This table holds calculated values of the distance to the site's neighbours, substitution energy, change in volume per atom and density of states near the Fermi level for 8 point defects in crystals that contain aluminium. All calculations used PBEsol and were run in the unnamed code.

| crystal | crystal structure | defect | mean distance to neighbours (Å) | substitution energy (eV) | change in volume (%) | DOS within 0.4 eV of the Fermi level (states/eV per atom) |
|---|---|---|---|---|---|---|
| Zr2Al4C5 | R-3m | N-doped, cell of 33 atoms | 2.05 | -3.45 | -0.86 | 0.12 |
| TaNb3Al12 | P2/m | Ga-doped, cell of 32 atoms | 2.81 | 0.00 | -0.02 | 0.17 |
| AlNi | CsCl type | Mn-doped, cell of 32 atoms | 2.48 | 1.04 | 0.20 | 0.50 |
| AlInIr6 | P4/mmm | Au-doped, cell of 32 atoms | 2.82 | 0.03 | 0.59 | 0.96 |
| AlRu | CsCl type | Cd-doped, cell of 32 atoms | 2.71 | 0.93 | 1.41 | 0.70 |
| Al3Pt2 | P-3m1 | Pb-doped, cell of 45 atoms | 2.93 | 2.41 | 1.58 | 0.19 |
| Al | I4/mmm | Pb-doped, cell of 36 atoms | 2.98 | 1.40 | 2.89 | 0.40 |
| AlB2 | P6/mmm | Sn-doped, cell of 24 atoms | 2.52 | 3.37 | 6.01 | 0.15 |

As a rule, the change in volume per atom tends to be larger where the substitution energy is higher. Against the tendency, the change in volume per atom of Mn-doped AlNi is smaller than that of Au-doped AlInIr6 (0.20 % against 0.59 %), even though Mn-doped AlNi has the higher substitution energy (1.04 eV against 0.03 eV).

Keep in mind that these are neutral defects, and that their energies assume atoms are exchanged with the pure elements.